**The Debye temperature and elastic constant C11 of crystals of space group R3m**

Using UPET with PET-OMAD-S, the Debye temperature and elastic constant C11 were calculated for each of 9 crystals of space group R3m, and the table records the results.

```
crystal     elastic Debye temperature (K)  C11 (GPa)
HfTi3CN3                            704.9        453
Ti2TaNbN4                           619.7        459
Al5B2P7                             563.4        155
Mg2Zn3TeS4                          282.5         90
CdZnS2                              272.1        100
Ge11Sn3                             263.0         99
In5As3P2                            250.5        100
ScCdPS                              188.9         78
Hg2SeS                              149.3         78
```

Crystals with a higher Debye temperature mostly had a higher elastic constant C11 as well, though the tendency was not strict. For Mg2Zn3TeS4 compared with In5As3P2, the tendency was reversed. The Debye temperature was 282.5 K against 250.5 K, while the elastic constant C11 was 90 GPa against 100 GPa, so Mg2Zn3TeS4 had the higher Debye temperature and still the lower elastic constant C11.